# Table of outward shift of the neighbours and maximum shift of a host atom for point defects in crystals that contain indium

For 8 point defects in crystals that contain indium, PBEsol calculations in the unnamed code yield the outward shift of the neighbours and maximum shift of a host atom shown in the table.

| crystal | crystal structure | defect | mean outward shift of neighbours (Å) | max. shift of a host atom (Å) |
|---|---|---|---|---|
| AlIn5Sb6 | Pmm2 | In vacancy (site 2 of 3), cell of 23 atoms | -0.442 | 0.5 |
| In2CuAgTe2Se2 | C2 | Te vacancy, cell of 31 atoms | -0.382 | 1.0 |
| GaIn6P7 | R3m | P vacancy (site 1 of 7), cell of 41 atoms | -0.316 | 0.4 |
| Al3Ga4InSb6As2 | Pm | Sb vacancy (site 6 of 6), cell of 31 atoms | -0.260 | 0.8 |
| InSbSe3 | – | In vacancy, sheet, cell of 34 atoms | -0.189 | 0.5 |
| Ga2InAs3 | Cm | Ga-on-In antisite, +0.8% biaxial strain in the (10-10) plane, cell of 24 atoms | -0.120 | 0.1 |
| AlIn6As7 | I-4m2 | As-on-In antisite (site 2 of 3), cell of 28 atoms | -0.031 | 0.0 |
| GaInSbAs | P3m1 | Sb-on-Ga antisite, cell of 36 atoms | 0.247 | 0.3 |

The Sb-on-Ga antisite in GaInSbAs tops the table in outward shift of the neighbours with 0.247 Å. The In vacancy in AlIn5Sb6 sits at the bottom with -0.442 Å. In general, where the outward shift of the neighbours is larger, the maximum shift of a host atom is smaller. Compare the Sb vacancy in Al3Ga4InSb6As2 and the In vacancy in AlIn5Sb6. The outward shift of the neighbours of the Sb vacancy in Al3Ga4InSb6As2 is larger, -0.260 Å against -0.442 Å, yet its maximum shift of a host atom of 0.8 Å is larger than the 0.5 Å of the In vacancy in AlIn5Sb6. Splitting the table, the 4 crystals that contain arsenic give a mean outward shift of the neighbours of -0.041 Å, the remaining ones -0.332 Å.